Each row of the table is one of 9 crystals of three elements, and the columns give the effective electron mass and band gap. These values were obtained by calculation with PBEsol in FLEUR. The structures used here were relaxed beforehand with HSE06, another method. Keep in mind that PBEsol tends to give band gaps that are smaller than measured values.

| crystal | electron mass (mₑ) | band gap (eV) |
|---|---|---|
| MgZn2P2 (P-3m1) | 0.202 | 0.4 |
| GaAgO2 (R-3m) | 0.324 | 0.6 |
| Sr2NF (Fd-3m) | 0.323 | 1.4 |
| ZrPb2O4 (I4/mmm) | 0.383 | 1.8 |
| YBiO3 (P3m1) | 0.525 | 2.6 |
| YGaO3 (cubic perovskite) | 0.480 | 2.7 |
| LuGaO3 (cubic perovskite) | 0.472 | 3.0 |
| GaBN2 (P-4m2) | 0.456 | 3.0 |
| LiScO2 (R-3m) | 0.561 | 3.8 |

There is a tendency here, though not a strict law. A larger band gap generally goes with a larger effective electron mass. Not every pair follows this rule. GaBN2 has a larger band gap than YBiO3 (3.0 eV against 2.6 eV), yet its effective electron mass is smaller: 0.456 mₑ against 0.525 mₑ.